## Crystals that contain nitrogen: mean nearest-neighbour distance and formation energy

Calculations with PET-OMAD-S in UPET were carried out for 14 crystals that contain nitrogen. The table gives the resulting mean nearest-neighbour distance and formation energy.

```
crystal              mean nearest-neighbour distance (Å)  formation energy (eV/atom)
AlSbAsN (P3m1)                                     2.163                        0.41
In2PN (R-3m)                                       2.476                        0.21
In3P2N (P3m1)                                      2.354                        0.01
AlGa2InAsN3 (Cm)                                   1.978                       -0.31
Al3Ga3P5N (Pmm2)                                   2.276                       -0.41
Ba2NaCa4LiN2 (Amm2)                                2.704                       -0.43
NbMo2CN2 (P3m1)                                    2.164                       -0.64
Ti2Mo2CN (I-4m2)                                   2.015                       -0.70
HfSiGeN4 (Pm)                                      1.819                       -0.94
ZrNbCN (P4mm)                                      2.214                       -1.21
Y6ScInN8 (R-3m)                                    2.380                       -1.64
Sc6AlGaN8 (C2)                                     2.166                       -1.71
Hf2Ti3N5 (Immm)                                    2.135                       -1.93
YScN2 (P2/m)                                       2.311                       -1.93
```

The 3 crystals that contain scandium have a mean formation energy of -1.76 eV/atom, the remaining ones a mean of -0.54 eV/atom. For these crystals, knowing the formation energy gives little indication of the mean nearest-neighbour distance.